For 14 films with (001) faces, the mean nearest-neighbour distance and surface energy were calculated with PET-OMat-S using UPET 0.3.1, and the results are collected in the table.

| crystal | crystal structure | film | mean nearest-neighbour distance (Å) | surface energy (J/m²) |
|---|---|---|---|---|
| Mn2Fe3(001) | Immm | 12.5 Å | 2.4431 | 2.729 |
| Fe(001) | fcc | 7.3 Å | 2.4357 | 2.627 |
| NbIrSi(001) | Pnma | 3.6 Å | 2.4762 | 2.406 |
| HfSi(001) | Pnma | 7.9 Å | 2.5629 | 2.207 |
| TiSi2(001) | Fddd | 6.3 Å | 2.5260 | 1.719 |
| VO2(001) | rutile | 7.0 Å | 1.8529 | 1.514 |
| ZrN(001) | rock salt | 11.5 Å | 2.2572 | 1.208 |
| YS(001) | rock salt | 21.8 Å | 2.7256 | 0.447 |
| Na2S(001) | Pnma | 12.5 Å | 2.7420 | 0.362 |
| CdCl2(001) | Pnnm | 9.7 Å | 2.5840 | 0.287 |
| PbS(001) | rock salt | 17.7 Å | 2.7851 | 0.148 |
| AgCl(001) | rock salt | 16.9 Å | 2.7769 | 0.115 |
| AuTeI(001) | P2_1/c | 10.7 Å | 2.6620 | 0.078 |
| CsI(001) | rock salt | 7.8 Å | 3.8621 | 0.061 |

Mn2Fe3(001) gave the highest surface energy of all the crystals listed (2.729 J/m²), and CsI(001) gave the lowest surface energy (0.061 J/m²). On the whole, the surface energy was lower where the mean nearest-neighbour distance was larger, although the tendency was not strict. The tendency did not hold for Mn2Fe3(001) and VO2(001). Although the mean nearest-neighbour distance of Mn2Fe3(001) was larger (2.4431 Å, compared with 1.8529 Å), its surface energy came out higher (2.729 J/m², compared with 1.514 J/m²). A further deviation appeared when NbIrSi(001) was compared with ZrN(001). The surface energy of NbIrSi(001) came out higher (2.406 J/m² against 1.208 J/m²), although NbIrSi(001) had the larger mean nearest-neighbour distance (2.4762 Å against 2.2572 Å).